Crystals that contain nickel: density and mean nearest-neighbour distance

For 12 crystals that contain nickel we tabulate the density and mean nearest-neighbour distance. These are computed results, obtained with MACE-MPA-0 using MACE 0.3.16. Unlike the other columns, the mean atomic mass is fixed by the formula and was not computed.

```json
[
  {"crystal": "NiGe (Pnma)", "density (g/cm³)": 7.9, "mean atomic mass (u)": 66, "mean nearest-neighbour distance (Å)": 2.355},
  {"crystal": "Li2Co3NiO8 (R3m)", "density (g/cm³)": 4.7, "mean atomic mass (u)": 27, "mean nearest-neighbour distance (Å)": 1.889},
  {"crystal": "MgFe4NiO8 (R3m)", "density (g/cm³)": 4.6, "mean atomic mass (u)": 31, "mean nearest-neighbour distance (Å)": 1.991},
  {"crystal": "MnCoNi2 (F-43m)", "density (g/cm³)": 8.4, "mean atomic mass (u)": 58, "mean nearest-neighbour distance (Å)": 2.457},
  {"crystal": "MnFe2Ni9 (P-3m1)", "density (g/cm³)": 8.6, "mean atomic mass (u)": 58, "mean nearest-neighbour distance (Å)": 2.498},
  {"crystal": "MnNiP (P-62m)", "density (g/cm³)": 7.1, "mean atomic mass (u)": 48, "mean nearest-neighbour distance (Å)": 2.261},
  {"crystal": "In2Ni3Bi2 (C2/m)", "density (g/cm³)": 9.9, "mean atomic mass (u)": 118, "mean nearest-neighbour distance (Å)": 2.656},
  {"crystal": "Fe3Ni2 (R-3m)", "density (g/cm³)": 8.1, "mean atomic mass (u)": 57, "mean nearest-neighbour distance (Å)": 2.451},
  {"crystal": "InNi2 (P6_3/mmc)", "density (g/cm³)": 9.1, "mean atomic mass (u)": 77, "mean nearest-neighbour distance (Å)": 2.537},
  {"crystal": "LaNi2Si2 (I4/mmm)", "density (g/cm³)": 6.3, "mean atomic mass (u)": 62, "mean nearest-neighbour distance (Å)": 2.519},
  {"crystal": "Co3Ni4Cu3 (P3m1)", "density (g/cm³)": 8.9, "mean atomic mass (u)": 60, "mean nearest-neighbour distance (Å)": 2.480},
  {"crystal": "NiBi (rock salt)", "density (g/cm³)": 10.9, "mean atomic mass (u)": 134, "mean nearest-neighbour distance (Å)": 2.735}
]
```

For the mean nearest-neighbour distance, the extremes are NiBi (2.735 Å) and Li2Co3NiO8 (1.889 Å), the former being the largest and the latter the smallest. As a general trend, a crystal with a larger mean nearest-neighbour distance tends to have a higher mean atomic mass too. One case running against this is MnFe2Ni9, whose mean nearest-neighbour distance (2.498 Å) exceeds that of NiGe (2.355 Å) while its mean atomic mass (58 u) is lower than that of NiGe (66 u).